## Bulk modulus and mean nearest-neighbour distance across crystals of two elements

The table lists the bulk modulus and mean nearest-neighbour distance of 11 crystals of two elements, all calculated with LDA in VASP.

| crystal | bulk modulus (GPa) | mean nearest-neighbour distance (Å) |
|---|---|---|
| BaH2 (fluorite) | 33.19 | 2.6772 |
| BeAu (P2_13) | 178.37 | 2.4631 |
| BiSb (R3m) | 45.57 | 2.9889 |
| LiCl (rock salt) | 41.03 | 2.4870 |
| WC (WC type) | 422.90 | 2.1848 |
| Ag2Se (Cmce) | 82.31 | 2.6372 |
| SiGe (P-6m2) | 84.61 | 2.3706 |
| MgO (rock salt) | 175.28 | 2.0809 |
| TlAg (P4/mmm) | 70.30 | 3.0161 |
| MnZn (CsCl type) | 159.88 | 2.5129 |
| AlCo (CsCl type) | 207.53 | 2.4237 |

TlAg reaches the largest mean nearest-neighbour distance in the table (3.0161 Å), while MgO has the smallest (2.0809 Å). Crystals with a larger mean nearest-neighbour distance mostly have a lower bulk modulus. Compare BeAu and SiGe: the mean nearest-neighbour distance is 2.4631 Å for BeAu and 2.3706 Å for SiGe, while the bulk modulus is 178.37 GPa and 84.61 GPa. Against the tendency, the bulk modulus of BeAu is higher.